**Calculated band gap, elastic constant C33 and elastic constant C44 of crystals that contain lithium**

Calculated band gap, elastic constant C33 and elastic constant C44 for 15 crystals that contain lithium are given in the table. The calculations used PBEsol as implemented in the unnamed code.

```
crystal     structure  band gap (eV)  C33 (GPa)  C44 (GPa)
NaLi4F5        I4/mmm          7.824        121         45
KLi2AsO4        I-42m          4.193         71         32
LiGaO2       P4_12_12          3.278        154         46
Li2InBS4          I-4          2.980         69         35
LiYS2           I-42d          2.830         52         11
Li2TaNbO6        P4/m          2.042        502         69
LiCdAgSiS4        I-4          1.709         66         22
KLiO           I4/mmm          1.597         56          5
Li4PH          I4_1/a          1.088         78         23
LiAsSe2          R-3m          0.799         70         28
LiTiO2           R-3m          0.000        240         60
CaLi2        P6_3/mmc          0.000         30          7
LiInTe2          R-3m          0.000         45         21
LiCdBi         P4/nmm          0.000         47         13
Li2NbBiO6        P4/m          0.000        395         50
```

The highest elastic constant C33 in the table belongs to Li2TaNbO6 (502 GPa), and the lowest to CaLi2 (30 GPa). On the whole, the elastic constant C33 follows the elastic constant C44: where the elastic constant C44 is higher, the elastic constant C33 is usually higher too. One departure from the trend: Li2InBS4 has a higher elastic constant C44 than Li4PH (35 GPa versus 23 GPa), while its elastic constant C33 is lower (69 GPa versus 78 GPa). For the 6 crystals that contain oxygen, the elastic constant C33 averages 236 GPa. The remaining crystals average 64 GPa.